We calculated the band gaps of 10 crystals of space group Pnma with WC. The runs were done in FLEUR MaX-R8.1. The table below collects the results. All structures had been relaxed with r2SCAN before these calculations. The mean atomic mass column requires no calculation. The formula alone determines it.

| crystal | mean atomic mass (u) | band gap (eV) |
|---|---|---|
| ZrPtSi | 104.8 | 0.00 |
| SrH2 | 29.9 | 2.98 |
| CaH2 | 14.0 | 2.87 |
| MgH2 | 8.8 | 1.73 |
| PtSi | 111.6 | 0.00 |
| Pt3B | 149.0 | 0.00 |
| HfPdSi | 104.3 | 0.00 |
| ZrPdSi | 75.2 | 0.00 |
| BaH2 | 46.4 | 2.66 |
| SnS | 75.4 | 0.90 |

Crystals with a larger band gap tend to have a lower mean atomic mass. The trend is not strict. Compare SrH2 with MgH2. The band gap is larger for SrH2 (2.98 eV against 1.73 eV). The mean atomic mass is higher for SrH2 (29.9 u against 8.8 u).

The 4 crystals that contain hydrogen have a mean band gap of 2.56 eV. The remaining crystals average 0.15 eV. The band gap varies without a steady direction in MgH2 1.73 eV, CaH2 2.87 eV, SrH2 2.98 eV, BaH2 2.66 eV, where one element goes down its group.